Computed maximum atomic spin moment and gap between filled and empty levels for point defects in crystals that contain cadmium

For 10 point defects in crystals that contain cadmium, we calculated maximum atomic spin moment and gap between filled and empty levels with HSE06 in the unnamed code. The results are in the table. Before the calculations, the structures were relaxed with PBE.

| crystal | crystal structure | defect | max. spin moment of an atom (μB) | gap between filled and empty levels (eV) |
|---|---|---|---|---|
| Mg4CdO5 | I4/m | Cu-doped, cell of 40 atoms | 0.74 | 3.006 |
| Zn3CdO4 | Pm | Ag-doped, −1.5% biaxial strain in the (001) plane, cell of 32 atoms | 0.36 | 1.135 |
| Zn2In2CdO6 | R3m | Au-doped, cell of 44 atoms | 0.45 | 0.191 |
| ZnCdGeSnO6 | R3 | Al-doped, cell of 40 atoms | 0.11 | 0.000 |
| CdSnF6 | R-3 | Bi-doped, +3% biaxial strain in the (0001) plane, cell of 32 atoms | 0.15 | 1.405 |
| Zn5CdO6 | P3m1 | Cu-doped, cell of 36 atoms | 0.64 | 0.000 |
| ScInCdO4 | R3m | Cd vacancy, cell of 27 atoms | 0.61 | 0.861 |
| ZnCdO2 | P-4m2 | Zn vacancy, cell of 31 atoms | 0.36 | 0.000 |
| ZnCd3Se2S2 | Cm | Zn vacancy, cell of 31 atoms | 0.30 | 0.000 |
| ZnCd3O4 | P-43m | Cu-doped, cell of 32 atoms | 0.64 | 0.000 |

Crystals that contain zinc (7 of them) average 0.189 eV in gap between filled and empty levels, the rest 1.757 eV. The gap between filled and empty levels and the maximum atomic spin moment show no clear relation in this table.